**Surface energy, ionisation energy and minimum direct gap of films with (010) faces that contain tellurium**

The table below has 11 films with (010) faces that contain tellurium in it. The columns are surface energy, ionisation energy and minimum direct gap. None of it is measured. It all comes from PBE runs in VASP.

| crystal | crystal structure | film | surface energy (J/m²) | ionisation energy (eV) | minimum direct gap (eV) |
|---|---|---|---|---|---|
| MgZn2CdTe4(010) | Cm | 4.5 Å | 0.2 | 5.53 | 2.30 |
| Na2Au2TeSe(010) | Amm2 | 9.3 Å | 0.0 | 5.18 | 2.10 |
| Cd5Te4Se(010) | R3m | 4.6 Å | 0.2 | 5.48 | 1.91 |
| Cd5Te3Se2(010) | Cm | 4.6 Å | 0.2 | 5.56 | 1.91 |
| Cd4Te3Se(010) | Cm | 6.9 Å | 0.2 | 5.54 | 1.67 |
| Zn5Te2SeS2(010) | Imm2 | 8.2 Å | 0.3 | 5.17 | 1.42 |
| Cd2HgTe2Se(010) | Imm2 | 6.9 Å | 0.2 | 5.22 | 1.05 |
| Ge3TeSeS(010) | Cm | 8.0 Å | 0.2 | 4.94 | 0.98 |
| Ga2Te3(010) | Cc | 19.3 Å | 0.3 | 4.89 | 0.93 |
| Ge5Te4S(010) | Cm | 8.3 Å | 0.2 | 4.82 | 0.90 |
| Ge2SnTe3(010) | Cm | 4.3 Å | 0.2 | 4.62 | 0.69 |

Put the ionisation energy next to the minimum direct gap. Mostly, when one goes up, so does the other. The trend isn't perfect. Compare Cd4Te3Se(010) with Na2Au2TeSe(010). Ionisation energy: 5.54 eV and 5.18 eV. Minimum direct gap: 1.67 eV and 2.10 eV. So Cd4Te3Se(010) has the higher ionisation energy, but its minimum direct gap is smaller. One more case is Cd5Te3Se2(010) against MgZn2CdTe4(010). The ionisation energy goes 5.56 eV for Cd5Te3Se2(010) and 5.53 eV for MgZn2CdTe4(010). The minimum direct gap goes 1.91 eV for Cd5Te3Se2(010) and 2.30 eV for MgZn2CdTe4(010). So Cd5Te3Se2(010) has the higher ionisation energy, but its minimum direct gap is smaller. Average the minimum direct gap over the 3 crystals that contain germanium. You get 0.86 eV. Over the rest, 1.66 eV.